The density of states near the Fermi level and distance to the site's neighbours reported here for 10 zinc-doped crystals are calculated values. I obtained them with HSE06, as implemented in the unnamed plane-wave code, and list them in the table.

```
crystal   crystal structure                      defect  DOS within 0.4 eV of the Fermi level (states/eV per atom)  mean distance to neighbours (Å)
Ti3In              P6_3/mmc  Zn-doped, cell of 24 atoms                                                      0.731                            2.878
La4InTe3             I4/mmm  Zn-doped, cell of 32 atoms                                                      0.379                            3.189
Ca2In8Ag             P4/mmm  Zn-doped, cell of 44 atoms                                                      0.373                            3.260
Ti5Al2C3               R-3m  Zn-doped, cell of 40 atoms                                                      0.269                            2.969
Ag                 P6_3/mmc  Zn-doped, cell of 36 atoms                                                      0.213                            2.898
Pt2Ge                  P31m  Zn-doped, cell of 54 atoms                                                      0.209                            2.593
AlAs              NiAs type  Zn-doped, cell of 36 atoms                                                      0.206                            2.652
AlCo              CsCl type  Zn-doped, cell of 32 atoms                                                      0.146                            2.462
Cu2GeS3                Imm2  Zn-doped, cell of 30 atoms                                                      0.091                            2.356
CdSe              rock salt  Zn-doped, cell of 32 atoms                                                      0.089                            2.820
```

On the whole, the density of states near the Fermi level rises with the distance to the site's neighbours: where the distance to the site's neighbours is larger, the density of states near the Fermi level is mostly higher too. I find a departure from this tendency in Zn-doped Ca2In8Ag and Zn-doped Ti3In. The distance to the site's neighbours is 3.260 Å for Zn-doped Ca2In8Ag and 2.878 Å for Zn-doped Ti3In, so it is larger for Zn-doped Ca2In8Ag, yet the density of states near the Fermi level of Zn-doped Ca2In8Ag, 0.373 states/eV per atom, is lower than the 0.731 states/eV per atom of Zn-doped Ti3In. The calculated density of states near the Fermi level is lowest for Zn-doped CdSe, with 0.089 states/eV per atom, and highest for Zn-doped Ti3In, with 0.731 states/eV per atom. The crystals Zn-doped Ti3In and Zn-doped Ag have nearly the same distance to the site's neighbours, 2.878 Å and 2.898 Å, yet their densities of states near the Fermi level differ clearly, 0.731 states/eV per atom against 0.213 states/eV per atom.